## Computed elastic constant C44, bulk modulus and band gap for a set of crystals of space group Fm-3m

We begin with a table of 13 crystals of space group Fm-3m and their elastic constant C44, bulk modulus and band gap. The values come from calculations with r2SCAN, carried out in the unnamed plane-wave code.

\begin{tabular}{lrrr}
\hline
crystal & C44 (GPa) & bulk modulus (GPa) & band gap (eV) \\
\hline
AcLa7 & 17.0 & 23.02 & 0.0 \\
Ba2AlOsSe6 & 23.9 & 66.52 & 0.0 \\
Ca6AuSiN2 & 39.3 & 60.73 & 0.0 \\
Rb2WCl6 & 10.3 & 15.47 & 0.0 \\
CoPt7 & 98.0 & 256.99 & 0.0 \\
NiCu6Pt & 91.6 & 183.64 & 0.0 \\
Cs2InSbBr6 & 4.2 & 16.98 & 0.3 \\
Ba2AlOsO6 & 131.5 & 180.42 & 0.6 \\
K2InAgCl6 & 7.3 & 31.59 & 1.5 \\
BaTi2PbO6 & 121.5 & 186.78 & 2.2 \\
BaSrTi2O6 & 128.1 & 184.97 & 2.2 \\
Rb2SnCl6 & 9.8 & 14.18 & 3.0 \\
Sr2HfGeO6 & 112.7 & 188.00 & 5.4 \\
\hline
\end{tabular}

Crystals with a higher bulk modulus tend to have a higher elastic constant C44 as well. An exception is CoPt7. Its bulk modulus (256.99 GPa) is higher than that of Ba2AlOsO6 (180.42 GPa), while its elastic constant C44 (98.0 GPa) is lower than that of Ba2AlOsO6 (131.5 GPa). The elastic constant C44 of Ba2AlOsO6, 131.5 GPa, is the highest in the table, while that of Cs2InSbBr6, 4.2 GPa, is the lowest.